Results for crystals of space group C2/m: mean nearest-neighbour distance and density

For 16 crystals of space group C2/m, the mean nearest-neighbour distance and density were calculated with PET-OMat-S+D3(BJ), using UPET 0.3.1. The values are collected below. The mean atomic mass needs no calculation of the crystal. It is fixed by the chemical formula.

```
crystal	mean nearest-neighbour distance (Å)	density (g/cm³)	mean atomic mass (u)
H4C9N2O	1.2100	1.7	10
Hf2TiS6	2.4737	5.4	66
GaInO3	1.9159	6.1	47
Sb2Te3	2.8880	6.7	125
In2Si2O7	1.7270	4.9	36
TaAlO4	1.8716	6.3	45
HfTi3O8	1.9698	5.7	38
Mo2SeS3	2.4179	5.6	61
ZrSnO4	2.0056	5.2	46
BiI	3.0874	7.1	168
Bi2Te3	3.1021	7.9	160
Sb2Te2S	2.8260	6.0	106
LiCrO2	2.0450	4.2	23
AgNbO3	2.0081	5.1	50
Ga4GeO8	1.8676	5.5	37
Zr3HfO8	2.0943	6.3	48
```

In most cases a crystal whose mean nearest-neighbour distance is larger than another's also has a mean atomic mass that is higher. Compare LiCrO2 and GaInO3: the mean nearest-neighbour distance is 2.0450 Å for LiCrO2 and 1.9159 Å for GaInO3, while the mean atomic mass is 23 u and 47 u. So here the larger mean nearest-neighbour distance goes with the lower mean atomic mass. The mean nearest-neighbour distance ranges from 1.2100 Å for H4C9N2O up to 3.1021 Å for Bi2Te3.